## Calculated Young's modulus and bulk modulus of crystals that contain cadmium

6 crystals that contain cadmium are listed below with their Young's modulus and bulk modulus. All values were calculated with bond-order in LAMMPS 22 Jul 2025.

| crystal | structure | Young's modulus (GPa) | bulk modulus (GPa) |
|---|---|---|---|
| CdTe | P3_121 | 35.5 | 35 |
| ZnCd7Te8 | P3m1 | 44.0 | 38 |
| Cd4Te3Se | P-43m | 46.4 | 40 |
| Cd4TeSe3 | P-43m | 43.2 | 42 |
| Zn3CdTe4 | P-43m | 52.5 | 48 |
| Zn5CdTe6 | P31m | 56.7 | 53 |

In most cases, the Young's modulus is higher where the bulk modulus is higher. Cd4TeSe3 runs against this: its bulk modulus is higher than that of ZnCd7Te8 (42 GPa against 38 GPa), yet its Young's modulus is lower (43.2 GPa against 44.0 GPa). For Zn5CdTe6 the bulk modulus is 53 GPa, the highest bulk modulus listed. For CdTe it is 35 GPa, the lowest bulk modulus listed.